Using MACE and the MACE-MPA-0+D3(BJ) method, we computed the change in volume per atom and distance to the site's neighbours for 10 point defects in crystals that contain oxygen, and the table gathers them in one place.

| crystal | crystal structure | defect | change in volume (%) | mean distance to neighbours (Å) |
|---|---|---|---|---|
| Zn2GaNO2 | Cmc2_1 | Ge-doped, cell of 36 atoms | 0.4 | 1.8533 |
| LuBO3 | R-3c | 5.56% Cl | 3.1 | 1.8611 |
| Ta2O5 | Cmmm | 12.5% Pd | −0.4 | 1.9914 |
| BeO | P4_2/mnm | Br-doped, cell of 64 atoms | 3.1 | 2.0911 |
| Mg7ZnO8 | P2/m | 7.14% Li | 0.1 | 2.1579 |
| Na3InP2O8 | C2/m | Se-doped, cell of 42 atoms | 4.1 | 2.1784 |
| Ba2HfTiO6 | P4mm | F-doped, cell of 30 atoms | 1.0 | 2.2409 |
| Mg2ZnCdO4 | Cmmm | 25% F, −2% biaxial strain in the (110) plane | 8.1 | 2.2675 |
| AlGaO3 | Cm | 16.7% P | 21.9 | 2.3649 |
| HgO | P3_221 | Cl-doped, −0.75% biaxial strain in the (0001) plane, cell of 24 atoms | 3.3 | 2.4687 |

The largest distance to the site's neighbours belongs to Cl-doped HgO (2.4687 Å), while Ge-doped Zn2GaNO2 has the smallest (1.8533 Å). The change in volume per atom and the distance to the site's neighbours are broadly linked, in that crystals with a larger change in volume per atom mostly show a larger distance to the site's neighbours. One exception is LuBO3 with 5.56% Cl. Its change in volume per atom of 3.1 % is larger than the 0.1 % of Mg7ZnO8 with 7.14% Li, but its distance to the site's neighbours, at 1.8611 Å, is smaller than that of Mg7ZnO8 with 7.14% Li, at 2.1579 Å. The tendency does not hold for Ge-doped Zn2GaNO2 and Ta2O5 with 12.5% Pd either. Here Ge-doped Zn2GaNO2 is the crystal with the larger change in volume per atom, 0.4 % as opposed to −0.4 %, while its distance to the site's neighbours (1.8533 Å) is smaller than that of Ta2O5 with 12.5% Pd (1.9914 Å).